# Crystals that contain boron: maximum atomic spin moments

Below you will find 11 crystals that contain boron. Their maximum atomic spin moments were computed with PBEsol in VASP. The crystal structures had been relaxed with PBE before these calculations. We list the mean atomic mass for reference. It is obtained from the formula alone.

```
crystal,structure,mean atomic mass (u),max. spin moment of an atom (μB)
FeCoB2,I-4m2,34.10,1.59
Fe7NiB4,Amm2,41.07,2.05
Fe5GeB2,I4/mcm,46.68,2.17
Cr3FeCoMoB4,Pm,41.00,1.59
Cr2FeCoMo2B4,P2/m,45.39,1.65
Fe5SnB2,I4/mcm,52.44,2.09
FeCoMo4B4,P4/m,54.18,1.80
FeCoB2,Amm2,34.10,0.98
FeCoNi4B6,Cm,34.53,0.67
Co3Ni5B4,Amm2,42.79,0.61
Mn2Pt3Ir3B2,P4mm,129.34,4.18
```

- On the whole, a higher mean atomic mass goes with a larger maximum atomic spin moment in this table. Expect some exceptions.
- Not every pair follows this. For Co3Ni5B4 the mean atomic mass is 42.79 u and the maximum atomic spin moment is 0.61 μB. For FeCoB2 (I-4m2) they are 34.10 u and 1.59 μB. So the higher mean atomic mass here comes with the smaller maximum atomic spin moment.
- Averaged over the 7 crystals that contain cobalt, the maximum atomic spin moment is 1.27 μB, compared with 2.62 μB for the rest.
- The maximum atomic spin moment ranges from 0.61 μB for Co3Ni5B4 up to 4.18 μB for Mn2Pt3Ir3B2.